## Data set on crystals of space group R-3m: band gaps

In the table, 10 crystals of space group R-3m are listed together with their band gaps, obtained from PBEsol calculations performed in FLEUR. These calculations start from structures relaxed with a different method, PBE+D3(BJ). Unlike the other columns, the mean atomic mass is obtained directly from the composition. The band gaps given by PBEsol are typically below the measured values.

```
crystal	band gap (eV)	mean atomic mass (u)
CdCl2	3.3	61
CdBr2	2.6	91
CdI2	1.9	122
GaS	1.3	51
Sc2Se3	0.9	65
NiCl2	0.9	43
Tl2O	0.3	142
CuCl2	0.0	45
In2Te3	0.0	122
NbS2	0.0	52
```

Descending the group for the exchanged element (CdCl2 3.3 eV, CdBr2 2.6 eV, CdI2 1.9 eV), each step lowers the band gap. When the mean atomic mass is compared with the band gap across the table, no systematic trend emerges.